Below are the calculated formation energy, shear modulus and longitudinal speed of sound of 8 crystals that contain iridium. All values were obtained with PBEsol in VASP.

| crystal | structure | formation energy (eV/atom) | shear modulus (GPa) | longitudinal speed of sound (km/s) |
|---|---|---|---|---|
| VIr3 | Cu3Au type | -0.4956 | 238.0 | 6.0 |
| NbRhIr2 | P4/mmm | -0.6128 | 203.1 | 6.0 |
| TaCoIrRu | Pmmm | -0.3950 | 162.9 | 5.7 |
| Ir3Si2 | P-3m1 | -0.6521 | 113.5 | 5.3 |
| AlCuIrRu | P4mm | -0.1749 | 100.2 | 5.5 |
| Nb6AlIr | Pm-3 | -0.3404 | 95.9 | 5.9 |
| CuAgRhIr | P3m1 | 0.1543 | 81.9 | 4.8 |
| Y3AgIr2 | P-3m1 | -0.6724 | 45.1 | 4.2 |

CuAgRhIr shows the highest formation energy, 0.1543 eV/atom, while Y3AgIr2 shows the lowest formation energy, -0.6724 eV/atom. No consistent relation between the shear modulus and the formation energy is apparent here.